Calculated values of the substitution energy and distance to the site's neighbours for 11 aluminium-doped crystals are collected in the table. The calculations used r2SCAN in GPAW.

```
crystal  crystal structure                      defect  substitution energy (eV)  mean distance to neighbours (Å)
C                  diamond  Al-doped, cell of 54 atoms                       7.8                            1.779
CoSi2             fluorite  Al-doped, cell of 24 atoms                       2.4                            2.504
SiC                 P6_3mc  Al-doped, cell of 32 atoms                       1.7                            1.977
V6SiAs                Pm-3  Al-doped, cell of 32 atoms                       1.6                            2.666
Au2Pb          cubic Laves  Al-doped, cell of 24 atoms                       1.0                            3.316
HfSiC2                 R3m  Al-doped, cell of 28 atoms                       0.7                            2.111
Si                    Ia-3  Al-doped, cell of 32 atoms                       0.6                            2.477
Nb3Ge                Pm-3n  Al-doped, cell of 32 atoms                       0.4                            2.897
WSiC2               P6_3mc  Al-doped, cell of 32 atoms                      −0.1                            2.027
Si5Pb                 P3m1  Al-doped, cell of 24 atoms                      −1.0                            2.417
Si4GeC3               Pmm2  Al-doped, cell of 32 atoms                      −1.4                            2.012
```

The distance to the site's neighbours and the substitution energy show no clear relation in this table. The distance to the site's neighbours ranges from 1.779 Å for Al-doped C to 3.316 Å for Al-doped Au2Pb. Splitting the table, the 5 crystals that contain carbon give a mean distance to the site's neighbours of 1.981 Å and the remaining ones 2.713 Å. Defect energies in this section assume neutral defects and atoms exchanged with the pure elements.